### A table of crystals of space group P3_221 with their minimum optical phonon frequency, density and lattice parameter a

Calculations with PET-OMat-S+D3(BJ) in UPET give the minimum optical phonon frequency, density and lattice parameter a for the 6 crystals of space group P3_221 in the table below.

| crystal | min. optical phonon at Γ (cm⁻¹) | density (g/cm³) | a (Å) |
|---|---|---|---|
| HgTe | 27 | 8.95 | 4.502 |
| Te | 81 | 6.47 | 4.418 |
| HgSe | 31 | 8.96 | 4.270 |
| TeSe | 42 | 6.07 | 4.250 |
| Se | 114 | 5.18 | 4.175 |
| HgS | 38 | 8.15 | 4.155 |

In most of the table, the density falls as the minimum optical phonon frequency rises, so that a higher minimum optical phonon frequency tends to come with a lower density. Te and TeSe go against this. Although Te has the higher minimum optical phonon frequency of the two (81 cm⁻¹ and 42 cm⁻¹), its density of 6.47 g/cm³ is higher than the 6.07 g/cm³ of TeSe. Consider the series HgS 38 cm⁻¹, HgSe 31 cm⁻¹, HgTe 27 cm⁻¹. Here one element is replaced by the next one down its group, and each time the minimum optical phonon frequency decreases. The 3 crystals that contain mercury have a mean minimum optical phonon frequency of 32 cm⁻¹, the others one of 79 cm⁻¹.